Gap between filled and empty levels and maximum shift of a host atom of point defects in crystals that contain selenium

This file covers 7 point defects in crystals that contain selenium. Their gap between filled and empty levels and maximum shift of a host atom are results of calculations with r2SCAN in VASP, not measured values.

| crystal | crystal structure | defect | gap between filled and empty levels (eV) | max. shift of a host atom (Å) |
|---|---|---|---|---|
| Ge4Te3Se | Cm | Se-on-Te antisite (site 1 of 2), cell of 24 atoms | 0.5 | 0.109 |
| Al2GaInSe6 | R3 | In interstitial, cell of 31 atoms | 0.0 | 0.550 |
| RuSe2 | Pa-3 | Ru vacancy, cell of 23 atoms | 0.0 | 0.049 |
| PbSe | rock salt | Se vacancy, cell of 31 atoms | 0.0 | 0.072 |
| InCuSe2 | P-4m2 | Cu interstitial, cell of 33 atoms | 0.0 | 0.200 |
| SnSe | rock salt | Li interstitial, cell of 33 atoms | 0.0 | 0.328 |
| ZrSeO | P4/nmm | H interstitial, cell of 25 atoms | 0.0 | 0.141 |

The maximum shift of a host atom does not follow the gap between filled and empty levels in any evident way within this set. The maximum shift of a host atom ranges from 0.049 Å for the Ru vacancy in RuSe2 to 0.550 Å for the In interstitial in Al2GaInSe6.